Listed below are 17 crystals of space group P3m1 together with their band gap, mean nearest-neighbour distance, effective electron mass and effective hole mass, as obtained from calculations with r2SCAN+D3(BJ) in the unnamed plane-wave code.

| crystal | band gap (eV) | mean nearest-neighbour distance (Å) | electron mass (mₑ) | hole mass (mₑ) |
|---|---|---|---|---|
| In4Te2SeS | 0.460 | 2.7092 | 0.110 | 0.181 |
| Ga3InTe4 | 0.698 | 2.6141 | 0.326 | 0.225 |
| Cd4Te2SeS | 0.597 | 2.6630 | 0.102 | 0.258 |
| In8Se5S3 | 0.961 | 2.5976 | 0.151 | 0.272 |
| Ga4TeSeS2 | 0.852 | 2.4282 | 0.190 | 0.272 |
| Zn3Te2Se | 1.084 | 2.5336 | 0.138 | 0.273 |
| AlGa2P3 | 1.762 | 2.3525 | 0.382 | 0.286 |
| ZrHf4Se8S2 | 0.613 | 2.6464 | 0.543 | 0.295 |
| Zn2Cd4TeS5 | 0.733 | 2.4520 | 0.154 | 0.319 |
| Al3AsP2 | 1.681 | 2.3746 | 0.322 | 0.337 |
| ZrSnSe2S2 | 0.872 | 2.6148 | 0.458 | 0.353 |
| Ga8Se5S3 | 1.601 | 2.4052 | 0.227 | 0.392 |
| Si4Se7S | 0.754 | 2.4122 | 0.381 | 0.400 |
| GeC | 2.372 | 1.9701 | 0.422 | 0.441 |
| Al8Se5S3 | 1.526 | 2.3921 | 0.553 | 0.578 |
| ZrSn2SeS5 | 1.003 | 2.5853 | 0.641 | 0.609 |
| Sn4SeS7 | 1.633 | 2.5810 | 0.470 | 1.484 |

The effective electron mass and the effective hole mass show a broad tendency to go together. Crystals with a larger effective electron mass mostly also have a larger effective hole mass. A counterexample is provided by ZrHf4Se8S2 and Si4Se7S. The former has the larger effective electron mass, 0.543 mₑ as opposed to 0.381 mₑ, but the smaller effective hole mass, 0.295 mₑ as opposed to 0.400 mₑ. The largest effective hole mass in the table belongs to Sn4SeS7 (1.484 mₑ), whereas the smallest effective hole mass is found for In4Te2SeS (0.181 mₑ).